# Net spin moment per atom and degree of spin polarisation near the Fermi level of crystals of the CsCl type

I calculated the net spin moment per atom and degree of spin polarisation near the Fermi level of 11 crystals of the CsCl type with PBE, running Quantum ESPRESSO 7.5, and set out the values in the table below. The crystal structures used here had previously been relaxed with PBEsol.

| crystal | net moment per atom (μB) | degree of spin polarisation (%) |
|---|---|---|
| FeCo | 2.3 | 56 |
| FeRh | 2.1 | 80 |
| MnRh | 2.0 | 80 |
| MnHg | 1.9 | 62 |
| FeNi | 1.7 | 82 |
| FePt | 1.7 | 81 |
| CoRh | 1.6 | 77 |
| MnZn | 1.4 | 33 |
| CoPt | 1.2 | 87 |
| MnAl | 0.9 | 82 |
| CoRu | 0.8 | 49 |

The degree of spin polarisation near the Fermi level ranges from 33 % for MnZn to 87 % for CoPt. Between net spin moment per atom and degree of spin polarisation near the Fermi level the table shows no evident connection.